For 9 point defects in crystals that contain bromine, the distance to the site's neighbours and change in volume per atom were obtained from PBEsol calculations carried out with VASP 6.6.1, and the results are collected in the following table.

\begin{tabular}{lrrrr}
\hline
crystal & crystal structure & defect & mean distance to neighbours (Å) & change in volume (\%) \\
\hline
Cu2SeBr & R3m & 25\% Cl & 2.369 & -1.771 \\
Cu3AgBr2Cl2 & Pm & 12.5\% Te & 2.450 & 0.990 \\
KBrO3 & R3m & 25\% Ba & 2.904 & -5.758 \\
K2BrCl & R-3m & O-doped, cell of 28 atoms & 2.973 & -2.184 \\
Cs3RbBr4 & Im-3m & I-doped, cell of 32 atoms & 3.737 & 1.431 \\
Tl3Br2Cl & P-6m2 & S-doped, cell of 24 atoms & 3.019 & -3.834 \\
Ti2BrNF2 & Pmmm & 16.7\% Te & 2.695 & 1.026 \\
CsCdBr3 & cubic perovskite & 14.3\% Au & 2.721 & 0.482 \\
Mg3Br4F2 & I4/mmm & I-doped, cell of 36 atoms & 2.852 & 1.170 \\
\hline
\end{tabular}

The distance to the site's neighbours and the change in volume per atom show no evident connection across these crystals. Although the distance to the site's neighbours of KBrO3 with 25% Ba (2.904 Å) is close to that of I-doped Mg3Br4F2 (2.852 Å), the two differ markedly in change in volume per atom, with -5.758 % and 1.170 %. The change in volume per atom ranges from -5.758 % for KBrO3 with 25% Ba to 1.431 % for I-doped Cs3RbBr4.